## Crystals with the Heusler structure compared by lattice parameter a, Fermi velocity and density

For 14 crystals with the Heusler structure we give the lattice parameter a, Fermi velocity and density. All values were computed with r2SCAN using the unnamed code.

```
crystal   a (Å)  mean Fermi velocity (×10⁵ m/s)  density (g/cm³)
Ac2ZnSn  8.0336                            4.05              8.2
Zn2AuPd  6.1756                           12.11             12.2
MgScCu2  6.3473                            5.53              5.1
ScRuGe2  6.3227                            4.63              7.7
Zn2CuAu  6.0922                           14.29             11.5
LiIn2Ge  7.0544                            6.81              5.9
MnAlRu2  5.9467                            3.46              9.0
LiGa2Rh  6.0071                            9.01              7.6
MgScAg2  6.7110                            5.62              6.3
Ta2HgMo  6.5763                            2.58             15.4
Mg2AgAu  6.5590                           13.31              8.3
HfAlNi2  6.0420                            3.95              9.7
MnRu2Ge  5.9670                            3.39             10.3
MgScAu2  6.6498                            7.83             10.5
```

Zn2CuAu has the highest Fermi velocity in the table (14.29 ×10⁵ m/s) and Ta2HgMo the lowest (2.58 ×10⁵ m/s). Across this table, the lattice parameter a gives no clear guide to the Fermi velocity. The mean Fermi velocity is 11.88 ×10⁵ m/s over the 4 crystals that contain gold and 4.90 ×10⁵ m/s over the remainder.